The table below contains 8 crystals that contain palladium. For each of them it gives the Debye temperature, basal-plane product of resistivity and mean free path, Grüneisen parameter and c-axis Drude plasma energy, which were calculated with PBEsol using VASP 6.6.1.

```
crystal           elastic Debye temperature (K)  basal-plane product of resistivity and mean free path (×10⁻¹⁶ Ω m²)  Grüneisen parameter at 300 K  c-axis Drude plasma energy (eV)
In3Pd2 (P-3m1)                           272.12                                                                 13.0                           2.2                              4.8
SrPd5 (P6/mmm)                           307.82                                                                 12.2                           1.9                              5.4
CaPd5 (P6/mmm)                           331.68                                                                 11.1                           1.8                              5.8
CaPd2P2 (I4/mmm)                         376.42                                                                 16.0                           2.2                              6.1
PdTe (NiAs type)                         195.91                                                                 11.7                           2.2                              6.9
InPd (CsCl type)                         230.25                                                                  8.9                           3.0                              7.8
PdRh (P4/mmm)                            398.75                                                                  4.2                           2.3                              7.8
PdRu (P4/mmm)                            443.59                                                                  4.5                           2.7                              8.2
```

There is a tendency, with some exceptions, for the Grüneisen parameter to be larger in crystals where the c-axis Drude plasma energy is higher. CaPd5 and In3Pd2 go against this tendency. The c-axis Drude plasma energy of CaPd5 (5.8 eV) is higher than that of In3Pd2 (4.8 eV), yet its Grüneisen parameter (1.8) is smaller than the Grüneisen parameter of In3Pd2 (2.2). The largest Grüneisen parameter in the table belongs to InPd, at 3.0. The smallest belongs to CaPd5, at 1.8.